# Calculated mean nearest-neighbour distances of crystals that contain tungsten

This table collects the mean nearest-neighbour distances of 13 crystals that contain tungsten. The values come from PET-MAD-S 1.6 calculations carried out in UPET 0.3.1. The column of mean atomic mass derives from composition alone.

| crystal | structure | mean nearest-neighbour distance (Å) | mean atomic mass (u) |
|---|---|---|---|
| AgIr2W | P4/mmm | 2.7188 | 169.04 |
| Ta2W2Mo | Fmm2 | 2.7444 | 165.11 |
| NbW3 | P4/mmm | 2.7739 | 161.11 |
| W4BS | I-4m2 | 2.2778 | 129.71 |
| ScHfVW2Mo | Cm | 2.7979 | 123.00 |
| WSi | CsCl type | 2.6307 | 105.96 |
| W2MoGe6 | C222 | 2.6394 | 99.93 |
| W3MoSe12 | P4/mmm | 2.4395 | 99.70 |
| Ta2WCN2 | P-6m2 | 2.1876 | 97.63 |
| RbWAs2F | P4/mmm | 2.5325 | 87.63 |
| TiWN | P4/nmm | 2.1808 | 81.90 |
| WMoO6 | P2_1/m | 1.8025 | 46.97 |
| Ti3WO8 | P2/m | 1.9364 | 37.95 |

The mean atomic mass and the mean nearest-neighbour distance broadly increase together across the table. An exception is AgIr2W. With a higher mean atomic mass than ScHfVW2Mo (169.04 u and 123.00 u), it has the smaller mean nearest-neighbour distance (2.7188 Å and 2.7979 Å). The largest mean nearest-neighbour distance in the table belongs to ScHfVW2Mo (2.7979 Å), the smallest to WMoO6 (1.8025 Å).